# Results for carbon-doped crystals that contain germanium: distance to the site's neighbours and substitution energy

We consider 7 carbon-doped crystals that contain germanium. Their distance to the site's neighbours and substitution energy were computed in UPET at the PET-OMAD-S level and are listed below.

```
crystal,crystal structure,defect,mean distance to neighbours (Å),substitution energy (eV)
Si3Ge,R3m,"C-doped, cell of 48 atoms",1.989,1.007
Si5Ge4Sn,Imm2,"C-doped, cell of 50 atoms",2.061,1.857
Si2GeSn,R3m,"C-doped, cell of 28 atoms",2.141,1.005
Si5Ge,P-3m1,"C-doped, cell of 36 atoms",1.984,0.910
GeSe,–,"C-doped, sheet, cell of 32 atoms",1.980,3.631
Si3Ge4Sn,Cm,"C-doped, cell of 32 atoms",1.998,1.546
SiGe,I-4m2,"C-doped, −0.8% biaxial strain in the (001) plane, cell of 30 atoms",2.024,1.335
```

In this table, the distance to the site's neighbours and the substitution energy show no clear relation. The substitution energy spans a range from 0.910 eV for C-doped Si5Ge to 3.631 eV for C-doped GeSe. Here the defects carry no charge. Their energies are referenced to the pure elements, with which atoms are exchanged.